## Computed values of maximum zone-centre phonon frequency without LO shift, birefringence, volume per atom and electronic permittivity for crystals that contain lithium

In the table I have put together the maximum zone-centre phonon frequency without LO shift, birefringence, volume per atom and electronic permittivity of 13 crystals that contain lithium. I calculated every value myself in the unnamed code at the r2SCAN level.

| crystal | max. phonon at Γ, no LO shift (cm⁻¹) | birefringence, extraordinary less ordinary index | volume per atom (Å³) | electronic relative permittivity |
|---|---|---|---|---|
| Li2Te (antifluorite) | 302 | 0.00 | 23.025 | 4.56 |
| Li2Se (antifluorite) | 355 | 0.00 | 17.867 | 4.00 |
| LiSbO3 (R-3) | 659 | -0.19 | 11.320 | 3.35 |
| LiTa2AgO6 (R3) | 921 | -0.02 | 11.546 | 5.16 |
| LiMg2GaS4 (I-42m) | 356 | 0.03 | 21.452 | 4.09 |
| Li2PtH6 (Fm-3m) | 2214 | 0.00 | 8.320 | 3.85 |
| LiAlS2 (P6_3/mmc) | 670 | -0.28 | 19.484 | 4.54 |
| LiNbO3 (P4mm) | 776 | -0.16 | 12.556 | 4.26 |
| LiBS2 (I-42d) | 685 | 0.01 | 14.764 | 5.10 |
| LiAlS2 (I-42d) | 441 | 0.03 | 19.797 | 4.00 |
| LiTaO2 (P6_3/mmc) | 694 | -1.16 | 9.481 | 7.37 |
| BaLiF3 (cubic perovskite) | 380 | 0.00 | 12.626 | 2.50 |
| LiO (P6_3/mmc) | 836 | 0.30 | 7.962 | 2.88 |

I found the highest maximum zone-centre phonon frequency without LO shift for Li2PtH6, at 2214 cm⁻¹, while the lowest belongs to Li2Te, at 302 cm⁻¹. Crystals with a higher maximum zone-centre phonon frequency without LO shift mostly have a smaller volume per atom, though this is a tendency and not a strict rule. For LiAlS2 (P6_3/mmc) and BaLiF3, the relation is reversed. The maximum zone-centre phonon frequency without LO shift of LiAlS2 (P6_3/mmc) is higher (670 cm⁻¹ against 380 cm⁻¹), but its volume per atom is larger (19.484 Å³ against 12.626 Å³). The maximum zone-centre phonon frequency without LO shift is almost equal for LiSbO3 (659 cm⁻¹) and LiAlS2 (P6_3/mmc) (670 cm⁻¹). Their volume per atom, however, differs clearly: 11.320 Å³ for LiSbO3 and 19.484 Å³ for LiAlS2 (P6_3/mmc).